### Point defects in crystals that contain aluminium and their calculated outward shift of the neighbours and maximum shift of a host atom

We calculated the outward shift of the neighbours and maximum shift of a host atom of 10 point defects in crystals that contain aluminium with CHGNet 0.3.0+D3(BJ), using the chgnet package, and the results are collected in the following table.

| crystal | crystal structure | defect | mean outward shift of neighbours (Å) | max. shift of a host atom (Å) |
|---|---|---|---|---|
| AlGa4P5 | Imm2 | Ga vacancy (site 2 of 2), cell of 29 atoms | -0.38 | 0.44 |
| AlN | wurtzite | N-on-Al antisite, cell of 36 atoms | -0.07 | 0.32 |
| AlInCdO4 | Imma | Cd vacancy, cell of 27 atoms | 0.05 | 0.14 |
| Al2Ga4P3N3 | P3m1 | Ga-on-P antisite (site 2 of 3), cell of 36 atoms | 0.08 | 0.20 |
| Al4InAs3P2 | R3m | As-on-P antisite (next to 3 Al and 1 In), cell of 30 atoms | 0.09 | 0.14 |
| Sc3AlN4 | I4/mmm | Sc vacancy (site 2 of 2), cell of 31 atoms | 0.09 | 0.14 |
| AlCuMo2O8 | P2 | O vacancy (site 2 of 4), cell of 23 atoms | 0.10 | 0.24 |
| VAl3O6 | R3 | V vacancy, cell of 39 atoms | 0.10 | 0.26 |
| Al2Ga3In3N8 | P3m1 | Ga vacancy (site 3 of 3), cell of 47 atoms | 0.24 | 0.33 |
| Al2InN3 | P3m1 | N vacancy (site 2 of 6), cell of 35 atoms | 0.33 | 0.49 |

A comparison of the outward shift of the neighbours with the maximum shift of a host atom reveals no clear trend for the crystals listed.